### A table of volume per atom, formation energy and net spin moment per atom for crystals of three elements

Using GPAW with PBE, I calculated the volume per atom, formation energy and net spin moment per atom of 10 crystals of three elements, and these are the values.

| crystal | structure | volume per atom (Å³) | formation energy (eV/atom) | net moment per atom (μB) |
|---|---|---|---|---|
| CoNi2Pd | F-43m | 12.3 | 0.15 | 0.868 |
| Li2MnSn | Heusler | 16.6 | -0.04 | 1.079 |
| Mn2FeGe | Ama2 | 12.0 | -0.07 | 1.228 |
| VCo2Sn | Heusler | 13.6 | -0.08 | 0.750 |
| MnNi2Ge2 | Cmcm | 14.2 | -0.15 | 0.739 |
| CrAgSe2 | R-3m | 20.1 | -0.30 | 0.750 |
| CeLuSn6 | P4/mmm | 26.0 | -0.42 | 0.076 |
| ZnCuO2 | P3m1 | 12.1 | -0.86 | 0.160 |
| Na2CrO2 | Immm | 13.9 | -1.40 | 0.662 |
| MnFeO3 | R-3 | 10.0 | -1.46 | 0.200 |

Of all entries, CoNi2Pd shows the highest formation energy, at 0.15 eV/atom, while the lowest formation energy belongs to MnFeO3, at -1.46 eV/atom. The formation energy and the net spin moment per atom tend to go together: a higher formation energy mostly comes with a larger net spin moment per atom. Compared with Mn2FeGe, CoNi2Pd has a higher formation energy (0.15 eV/atom against -0.07 eV/atom) and still a net spin moment per atom that is smaller (0.868 μB against 1.228 μB). The mean formation energy is -1.24 eV/atom for the 3 crystals that contain oxygen and -0.13 eV/atom for the remaining ones.